**Computed electron affinity and band gap for a set of films that contain nitrogen**

For 15 films that contain nitrogen, the electron affinity and band gap were calculated with rSCAN using VASP, and the results are gathered in the following table. Before these calculations were carried out, the crystal structures had been relaxed with a different method, r2SCAN.

```json
[
  {"crystal": "Al3AsPN(11-20)", "crystal structure": "P3m1", "film": "7.3 Å", "electron affinity (eV)": 3.89, "band gap (eV)": 1.675},
  {"crystal": "Sc5InN6(100)", "crystal structure": "C2/m", "film": "6.8 Å", "electron affinity (eV)": 2.76, "band gap (eV)": 1.190},
  {"crystal": "Si2SnN4(010)", "crystal structure": "P2_1/m", "film": "7.6 Å", "electron affinity (eV)": 5.54, "band gap (eV)": 0.291},
  {"crystal": "AlN(10-10)", "crystal structure": "wurtzite", "film": "16.2 Å", "electron affinity (eV)": 2.67, "band gap (eV)": 3.207},
  {"crystal": "AlB3P2N2(010)", "crystal structure": "Cm", "film": "7.6 Å", "electron affinity (eV)": 4.01, "band gap (eV)": 1.034},
  {"crystal": "InN(10-10)", "crystal structure": "wurtzite", "film": "12.4 Å", "electron affinity (eV)": 4.97, "band gap (eV)": 0.347},
  {"crystal": "B2PN(11-20)", "crystal structure": "R3m", "film": "8.6 Å", "electron affinity (eV)": 4.49, "band gap (eV)": 0.583},
  {"crystal": "Li4HN(001)", "crystal structure": "I4_1/a", "film": "4.9 Å", "electron affinity (eV)": 1.37, "band gap (eV)": 1.315},
  {"crystal": "Si2GeN4(010)", "crystal structure": "P2_1/m", "film": "4.4 Å", "electron affinity (eV)": 5.24, "band gap (eV)": 0.908},
  {"crystal": "AlBN2(11-20)", "crystal structure": "R3m", "film": "5.7 Å", "electron affinity (eV)": 2.45, "band gap (eV)": 3.121},
  {"crystal": "Ca2BrN(11-20)", "crystal structure": "R-3m", "film": "3.7 Å", "electron affinity (eV)": 1.73, "band gap (eV)": 1.353},
  {"crystal": "GaAlN2(11-20)", "crystal structure": "P3m1", "film": "7.9 Å", "electron affinity (eV)": 3.42, "band gap (eV)": 2.511},
  {"crystal": "GaB2N3(100)", "crystal structure": "Imm2", "film": "6.8 Å", "electron affinity (eV)": 3.60, "band gap (eV)": 2.399},
  {"crystal": "Al2PN(100)", "crystal structure": "P-4m2", "film": "16.0 Å", "electron affinity (eV)": 4.06, "band gap (eV)": 1.004},
  {"crystal": "ScAlN2(11-20)", "crystal structure": "R3m", "film": "11.5 Å", "electron affinity (eV)": 2.06, "band gap (eV)": 2.248}
]
```

Broadly speaking, the electron affinity falls as the band gap rises in this set, so that crystals with a larger band gap mostly show a smaller electron affinity. The comparison between GaAlN2(11-20) and Li4HN(001) does not fit this picture. The band gap of GaAlN2(11-20) is 2.511 eV, larger than the 1.315 eV of Li4HN(001), but the electron affinity of GaAlN2(11-20) is larger, at 3.42 eV compared with 1.37 eV.